For 8 crystals that contain lutetium, we calculated the density of states near the Fermi level, density and mean nearest-neighbour distance using r2SCAN as implemented in the unnamed plane-wave code, and the results are collected here.

```
crystal    structure  DOS within 0.2 eV of the Fermi level (states/eV per atom)  density (g/cm³)  mean nearest-neighbour distance (Å)
LuRu3C         Pm-3m                                                        0.6             11.8                               2.2230
LuRh3B2       P6/mmm                                                        0.4             10.9                               2.3420
LuNi2B2C      I4/mmm                                                        0.5              8.7                               1.8390
LuGa5Co       P4/mmm                                                        0.3              8.5                               2.5714
LuTi2BiO6     P4/mmm                                                        0.6              8.0                               2.0842
LuS2          P4/nmm                                                        0.1              7.1                               2.7498
LuAl2GaO6     P4/mmm                                                        0.2              6.8                               1.9676
ThLuAl6        P-6m2                                                        0.2              5.9                               2.8250
```

Crystals with a higher density of states near the Fermi level tend to have a higher density as well. Compare LuTi2BiO6 and LuRh3B2: the density of states near the Fermi level is higher for LuTi2BiO6 (0.6 states/eV per atom against 0.4 states/eV per atom), while the density of LuTi2BiO6 is lower (8.0 g/cm³ against 10.9 g/cm³).